**Results for crystals of space group R-3m that contain oxygen: Young's modulus, elastic constant C44, elastic constant C11 and volume per atom**

The following table gives the Young's modulus, elastic constant C44, elastic constant C11 and volume per atom of 12 crystals of space group R-3m that contain oxygen. Every value in it was calculated with PET-OMat-S in UPET 0.3.1.

\begin{tabular}{lrrrr}
\hline
crystal & Young's modulus (GPa) & C44 (GPa) & C11 (GPa) & volume per atom (Å³) \\
\hline
CuAg2O2 & 62 & 8.5 & 173.9 & 12.5 \\
InAgO2 & 78 & 9.8 & 153.6 & 15.4 \\
CuRhO2 & 90 & 12.0 & 199.5 & 12.0 \\
Li3PdRu3O8 & 66 & 22.2 & 155.9 & 10.4 \\
Na2MgMn3O8 & 125 & 34.9 & 194.3 & 11.4 \\
Li4NiRu3O8 & 118 & 38.5 & 171.2 & 9.3 \\
ZnPdO2 & 135 & 43.3 & 153.8 & 12.0 \\
CdNiO2 & 170 & 58.0 & 248.4 & 11.4 \\
Li2Cr3SO8 & 169 & 72.0 & 197.8 & 10.4 \\
MgCoO2 & 249 & 95.5 & 289.8 & 9.7 \\
NiO & 231 & 100.5 & 292.4 & 9.4 \\
HfVO4 & 290 & 169.8 & 397.6 & 10.1 \\
\hline
\end{tabular}

The elastic constant C11 ranges from 153.6 GPa for InAgO2 up to 397.6 GPa for HfVO4. On the whole, crystals with a higher elastic constant C11 also have a higher Young's modulus, though the rule is not strict. I would point to CuAg2O2 and ZnPdO2 as a case that goes against this. Although CuAg2O2 has the higher elastic constant C11 (173.9 GPa, compared with 153.8 GPa), its Young's modulus (62 GPa) is lower than that of ZnPdO2 (135 GPa). Keep in mind that some of these crystals exist only on paper, and calculations like these do not show which of them can be made.